Ionisation energy, minimum direct gap and electron affinity across films with (100) faces

This data set contains 15 films with (100) faces. For each, VASP 6.6.1 with HSE06 provides the calculated ionisation energy, minimum direct gap and electron affinity. The crystal structures come from an earlier relaxation with PBE.

\begin{tabular}{lrrrrr}
\hline
crystal & crystal structure & film & ionisation energy (eV) & minimum direct gap (eV) & electron affinity (eV) \\
\hline
Mg6SiGe2(100) & Immm & 4.5 Å & 3.939 & 0.837 & 3.10 \\
GaIn2Sb3(100) & I-4m2 & 9.2 Å & 4.921 & 1.102 & 3.82 \\
Si2Sn(100) & C2/m & 12.3 Å, H-capped & 4.812 & 1.235 & 3.58 \\
Ga3SbAs2(100) & I-4m2 & 8.4 Å & 5.093 & 1.350 & 3.74 \\
SnPbSe2(100) & P4/nmm & 6.5 Å & 4.726 & 1.385 & 3.85 \\
BiSbSe3(100) & Pnma & 17.4 Å & 5.742 & 1.625 & 4.27 \\
Pb5Se4S(100) & Immm & 8.7 Å & 5.197 & 1.764 & 3.45 \\
PbSbBrO2(100) & I4mm & 5.9 Å & 5.869 & 2.096 & 3.99 \\
Bi2SeO2(100) & I4/mmm & 7.9 Å & 5.431 & 2.275 & 3.23 \\
GaAlAs2(100) & Pmn2\_1 & 8.1 Å & 5.786 & 2.425 & 3.56 \\
SnO2(100) & Pbcn & 7.2 Å & 9.090 & 2.629 & 6.55 \\
YTaO4(100) & I-4m2 & 6.0 Å & 6.619 & 3.233 & 3.57 \\
CdSO4(100) & Pmn2\_1 & 6.6 Å & 8.879 & 5.014 & 4.18 \\
SrZrO3(100) & Pnma & 8.8 Å & 6.778 & 5.027 & 1.75 \\
ZrHfO4(100) & I-4m2 & 6.0 Å & 7.549 & 5.502 & 2.32 \\
\hline
\end{tabular}

Mg6SiGe2(100) shows the lowest ionisation energy (3.939 eV), while SnO2(100) shows the highest (9.090 eV). A larger minimum direct gap generally goes with a higher ionisation energy in this table.

SrZrO3(100) breaks the pattern relative to SnO2(100). Its minimum direct gap is larger (5.027 eV against 2.629 eV), while its ionisation energy is lower (6.778 eV against 9.090 eV). CdSO4(100) and SrZrO3(100) match closely in minimum direct gap (5.014 eV against 5.027 eV) and still differ clearly in ionisation energy (8.879 eV against 6.778 eV). The 7 crystals that contain oxygen have a mean ionisation energy of 7.174 eV. The others average 5.027 eV.